### Band gap, electron affinity and ionisation energy in films that contain copper, calculated values

The table holds 10 films that contain copper. It lists their band gap, electron affinity and ionisation energy. SIESTA 5.4.2 was used to compute these with PBE. The structures used here come from a relaxation with PBEsol.

\begin{tabular}{lrrrrr}
\hline
crystal & crystal structure & film & band gap (eV) & electron affinity (eV) & ionisation energy (eV) \\
\hline
TiCdCu2S4(100) & I-42m & 8.2 Å & 0.6 & 5.5 & 6.07 \\
Cu2SnS3(010) & Cc & 17.1 Å & 0.2 & 4.8 & 4.94 \\
InCuSe2(110) & I-42d & 6.1 Å & 0.7 & 4.5 & 5.18 \\
CdCu2GeSe4(100) & I-42m & 5.7 Å & 0.8 & 4.3 & 5.05 \\
AlIn2Cu3O6(010) & C2/m & 4.7 Å & 0.3 & 3.8 & 4.14 \\
Li3Cu2Br5(001) & – & 14 Å, Cu at the surface & 1.2 & 3.6 & 4.79 \\
AlCuTe2(11-20) & P3m1 & 4.2 Å & 1.9 & 3.2 & 5.11 \\
LuCuS2(11-20) & P3m1 & 3.8 Å & 2.2 & 2.9 & 5.04 \\
Li2AlCuAs2(11-20) & R3m & 4.1 Å & 1.3 & 2.4 & 3.77 \\
CuScO2(11-20) & P6\_3/mmc & 4.8 Å & 2.1 & 1.8 & 3.92 \\
\hline
\end{tabular}

The ionisation energy mostly grows with the electron affinity. A few crystals may break this pattern. Cu2SnS3(010) and AlCuTe2(11-20) go against this tendency. Cu2SnS3(010) has the larger electron affinity, 4.8 eV against 3.2 eV. Yet its ionisation energy is lower, 4.94 eV against 5.11 eV. The 3 crystals that contain sulfur have a mean ionisation energy of 5.35 eV. The remaining crystals average 4.57 eV. TiCdCu2S4(100) has the highest ionisation energy in the table, at 6.07 eV. Li2AlCuAs2(11-20) has the lowest, at 3.77 eV.